## Calculated lattice parameter a and density of crystals of space group P-4m2 that contain gold

Here we collect the lattice parameter a and density of 6 crystals of space group P-4m2 that contain gold. The values come from calculations with PBEsol, run in Quantum ESPRESSO 7.5. The formula alone gives the mean atomic mass. No calculation is needed for it.

| crystal | mean atomic mass (u) | a (Å) | density (g/cm³) |
|---|---|---|---|
| NiAuO2 | 72 | 2.9131 | 10.128 |
| Zn3Ni3Au2 | 96 | 3.7255 | 12.251 |
| Cu7Ag2Au3 | 104 | 3.7700 | 12.673 |
| Mn2Co3Au3 | 110 | 3.8077 | 13.455 |
| LiAuPbN2 | 88 | 3.8850 | 9.867 |
| Mn2Au3Ir3 | 160 | 3.9003 | 17.878 |

There is a trend between the lattice parameter a and the mean atomic mass. Crystals with a larger lattice parameter a mostly show a higher mean atomic mass. LiAuPbN2 and Cu7Ag2Au3 break the pattern. The lattice parameter a is 3.8850 Å for LiAuPbN2 and 3.7700 Å for Cu7Ag2Au3. The mean atomic mass is 88 u for LiAuPbN2 and 104 u for Cu7Ag2Au3, so that of LiAuPbN2 is lower. The lattice parameter a of LiAuPbN2 (3.8850 Å) is close to that of Mn2Au3Ir3 (3.9003 Å). The mean atomic mass is not. It is 88 u for LiAuPbN2 and 160 u for Mn2Au3Ir3. The lattice parameter a ranges from 2.9131 Å for NiAuO2 to 3.9003 Å for Mn2Au3Ir3.